The product of resistivity and mean free path and basal-plane Drude plasma energy of crystals that contain rhodium

We calculated the product of resistivity and mean free path and basal-plane Drude plasma energy of 7 crystals that contain rhodium with PBEsol in the unnamed code. The table reports the results.

```
crystal   structure  resistivity × mean free path (×10⁻¹⁶ Ω m²)  basal-plane Drude plasma energy (eV)
Al3RhRu2     P4/mmm                                        8.00                                  6.59
Al3Cu2Rh     P4/mmm                                       11.51                                  6.20
Al3RhIr2     P4/mmm                                       21.73                                  4.26
TaRh         P4/mmm                                        6.16                                  7.43
AuRh         P4/nmm                                        9.22                                  5.01
Al3Ni2Rh     P4/mmm                                       10.01                                  5.77
TaRh         P4/nmm                                        7.89                                  6.36
```

On the whole, the crystals with the larger product of resistivity and mean free path are those with the lower basal-plane Drude plasma energy. Al3Cu2Rh and AuRh form an exception. The product of resistivity and mean free path of Al3Cu2Rh (11.51 ×10⁻¹⁶ Ω m²) is larger than that of AuRh (9.22 ×10⁻¹⁶ Ω m²). Even so, the basal-plane Drude plasma energy of Al3Cu2Rh (6.20 eV) is higher than that of AuRh (5.01 eV). The product of resistivity and mean free path ranges from 6.16 ×10⁻¹⁶ Ω m² for TaRh (P4/mmm) to 21.73 ×10⁻¹⁶ Ω m² for Al3RhIr2. Averaged over the 4 crystals that contain aluminium, the product of resistivity and mean free path is 12.81 ×10⁻¹⁶ Ω m². For the remaining crystals the mean is 7.76 ×10⁻¹⁶ Ω m².